The 12 crystals of space group R-3m in the table below were calculated with PET-MAD-S 1.6 in UPET 0.3.1, and for each we give the elastic constant C13, elastic constant C11 and shear modulus.

```
crystal     C13 (GPa)  C11 (GPa)  shear modulus (GPa)
Cs2Rb2PBr        6.19       17.0                 3.77
RbTe2Se6        15.74       29.4                 4.36
Li2HCl           7.57       64.6                14.63
NaSbF4          34.29      114.7                27.92
GaBiN2         108.84      263.2                50.16
TaNb6N7        222.18      347.9                79.09
YSc2Ga2N5       92.62      387.0                95.57
Sc2Ga2InN5     100.42      404.8               110.24
ZnSiN2          84.55      541.5               116.23
Zr2Hf3N5       156.97      383.3               130.66
Sc4InN5         87.65      409.6               143.77
Ge5SnN8         83.73      452.9               154.55
```

Looking at the shear modulus, the largest value belongs to Ge5SnN8 (154.55 GPa) and the smallest to Cs2Rb2PBr (3.77 GPa). Crystals with a higher shear modulus mostly show a higher elastic constant C11 too, although not every pair need follow this. One departure concerns Zr2Hf3N5 and Sc2Ga2InN5. With 130.66 GPa, Zr2Hf3N5 has a higher shear modulus than Sc2Ga2InN5 with 110.24 GPa, but its elastic constant C11 is lower: 383.3 GPa compared with 404.8 GPa. Averaged over the 8 crystals that contain nitrogen, the shear modulus is 110.03 GPa. For the remaining crystals it is 12.67 GPa.